The table below lists the minimum optical phonon frequency and bulk modulus of 12 crystals of space group Cc that contain oxygen. All values were calculated with MACE-MPA-0 in MACE 0.3.16.

| crystal | min. optical phonon at Γ (cm⁻¹) | bulk modulus (GPa) |
|---|---|---|
| Ti2N2O | 173.43 | 200.66 |
| ScAlO3 | 142.31 | 92.36 |
| YAlO3 | 138.17 | 70.26 |
| Mg2SiGeO6 | 129.94 | 101.01 |
| Mg2HfSiO6 | 110.56 | 100.45 |
| Mg2SiSnO6 | 97.96 | 82.62 |
| YMg2NbO6 | 94.62 | 97.83 |
| YNbZn2O6 | 65.87 | 112.38 |
| SrGa2O4 | 60.32 | 64.81 |
| Na4PbO3 | 53.78 | 26.36 |
| BiPO5 | 49.04 | 36.00 |
| SnSiO4 | 47.87 | 22.87 |

The bulk modulus ranges from 22.87 GPa for SnSiO4 to 200.66 GPa for Ti2N2O. A higher bulk modulus usually goes together with a higher minimum optical phonon frequency in this table. The tendency does not hold for YNbZn2O6 and YAlO3. Of the two, YNbZn2O6 has the higher bulk modulus, at 112.38 GPa compared with 70.26 GPa. Its minimum optical phonon frequency, however, is lower: 65.87 cm⁻¹ compared with 138.17 cm⁻¹.